## Crystals of space group R-3m that contain tellurium: computed lattice parameter a, minimum direct gap and formation energy

For 10 crystals of space group R-3m that contain tellurium, the lattice parameter a, minimum direct gap and formation energy were calculated with LDA using SIESTA. The values are given below. No calculation is needed for the mean atomic mass, which is fixed by the formula of each crystal.

\begin{tabular}{lrrrr}
\hline
crystal & mean atomic mass (u) & a (Å) & minimum direct gap (eV) & formation energy (eV/atom) \\
\hline
Pb4Te3Se & 161.32 & 4.4755 & 0.568 & -0.438 \\
PbBi6Te10 & 161.00 & 4.4049 & 0.276 & -0.249 \\
SnBi2Te4 & 149.58 & 4.3958 & 0.275 & -0.248 \\
GeBi2Te4 & 143.00 & 4.3276 & 0.420 & -0.187 \\
LiSbTe2 & 95.97 & 4.2758 & 0.687 & -0.462 \\
LiYTe2 & 87.76 & 4.2472 & 1.888 & -1.373 \\
Bi2TeSe2 & 140.70 & 4.2234 & 0.446 & -0.308 \\
Pb4Bi2Te2S5 & 127.87 & 4.1887 & 0.149 & -0.610 \\
AlTe & 77.29 & 4.0577 & 1.435 & -0.336 \\
AlSiTe & 60.89 & 3.9727 & 1.171 & -0.226 \\
\hline
\end{tabular}

On the whole, lattice parameter a increases along with mean atomic mass: where the mean atomic mass is higher, the lattice parameter a is usually larger too. An exception is found for Bi2TeSe2 and LiSbTe2: Bi2TeSe2 has the higher mean atomic mass of the two (140.70 u against 95.97 u), yet its lattice parameter a is smaller (4.2234 Å against 4.2758 Å). Averaged over the 3 crystals that contain lead, the lattice parameter a comes to 4.3564 Å, while the other crystals give a mean of 4.2143 Å. In terms of lattice parameter a, Pb4Te3Se comes out on top with 4.4755 Å, and AlSiTe at the bottom with 3.9727 Å.